**Formation energy and band gap for crystals that contain lithium, as calculated**

Calculations with PBEsol in VASP 6.6.1 give the formation energy and band gap for the 11 crystals that contain lithium in the table below. The mean atomic mass is fixed by the composition, so it is given here without any calculation.

| crystal | formation energy (eV/atom) | band gap (eV) | mean atomic mass (u) |
|---|---|---|---|
| NaLiCO3 (C2/m) | −1.7795 | 4.3 | 14.99 |
| Cs2LiGaH4F2 (C2/m) | −1.1193 | 2.3 | 38.45 |
| LiGaSe2 (Ima2) | −0.8145 | 0.2 | 58.65 |
| LiSbSe2 (I4_1/amd) | −0.6598 | 0.0 | 71.66 |
| Li2FeP2S6 (P312) | −0.6062 | 0.0 | 29.46 |
| Sr4Li4AlSn3 (P3m1) | −0.4524 | 0.0 | 63.45 |
| LiLaCu4Ge4 (P4mm) | −0.2870 | 0.0 | 69.06 |
| Li2Cr2CS (P4mm) | −0.2756 | 0.0 | 26.99 |
| Li3Al2Sb2 (C2/m) | −0.0929 | 0.0 | 45.47 |
| LiIn2Ge (F-43m) | −0.0251 | 0.0 | 77.30 |
| LiB2C4 (Amm2) | 0.0015 | 0.0 | 10.94 |

The formation energy ranges from −1.7795 eV/atom for NaLiCO3 up to 0.0015 eV/atom for LiB2C4. The formation energy and the band gap tend to move in opposite directions: crystals with a higher formation energy usually have a smaller band gap.

Keep in mind that PBEsol tends to give band gaps below those found in measurements.